# Films that contain carbon: minimum direct gap and ionisation energy

This table covers 6 films that contain carbon. The columns give minimum direct gap and ionisation energy, calculated with HSE06@PBE in GPAW 26.7.0. The crystal structures were relaxed beforehand with LDA, a different method.

```
crystal        crystal structure             film  minimum direct gap (eV)  ionisation energy (eV)
Y3C2Br(11-20)              P-3m1            7.2 Å                     1.12                     2.9
HfSiC2(11-20)               P3m1            5.0 Å                     1.35                     4.0
Al2CO(11-20)               P-6m2            5.1 Å                     3.46                     5.4
BaCO3(001)                  Pnma           13.3 Å                     4.94                     5.5
SiC(10-10)                P6_3mc  8.0 Å, H-capped                     3.78                     5.7
NaCNO(11-20)                 R3m            5.2 Å                     5.71                     6.9
```

Where the minimum direct gap is larger, the ionisation energy is mostly higher too. BaCO3(001) does not follow this. Its minimum direct gap is larger than that of SiC(10-10), 4.94 eV against 3.78 eV. Yet its ionisation energy is lower: 5.5 eV against 5.7 eV. Split the table by whether the crystals contain oxygen. The 3 that do have a mean ionisation energy of 5.9 eV. The others have a mean of 4.2 eV.